The values in the table below are the maximum atomic spin moments of 8 crystals of space group I4/mmm, calculated with OFR2 using VASP. The crystal structures themselves had been relaxed beforehand with r2SCAN. I included the mean atomic mass, though it comes from the formula alone and not from the calculations.

\begin{tabular}{lrr}
\hline
crystal & mean atomic mass (u) & max. spin moment of an atom (μB) \\
\hline
Co2NiPt5 & 143.99 & 2.04 \\
Ni4Ir5 & 132.87 & 0.51 \\
Co2Ni5Pt & 75.80 & 1.77 \\
Ba2Fe2Se2OF2 & 66.48 & 3.47 \\
Ba2Fe2H2Se2O & 62.48 & 3.46 \\
Co5Ni4 & 58.83 & 1.74 \\
FeCo4Ni4 & 58.48 & 2.74 \\
Sr2VO4 & 41.45 & 0.86 \\
\hline
\end{tabular}

As far as this table goes, the maximum atomic spin moment shows no clear dependence on the mean atomic mass. No crystal in the table has a maximum atomic spin moment above that of Ba2Fe2Se2OF2, which is 3.47 μB, or below that of Ni4Ir5, which is 0.51 μB. Among the crystals that contain iron, of which there are 3, the mean maximum atomic spin moment comes to 3.22 μB. The other crystals have a mean of 1.38 μB.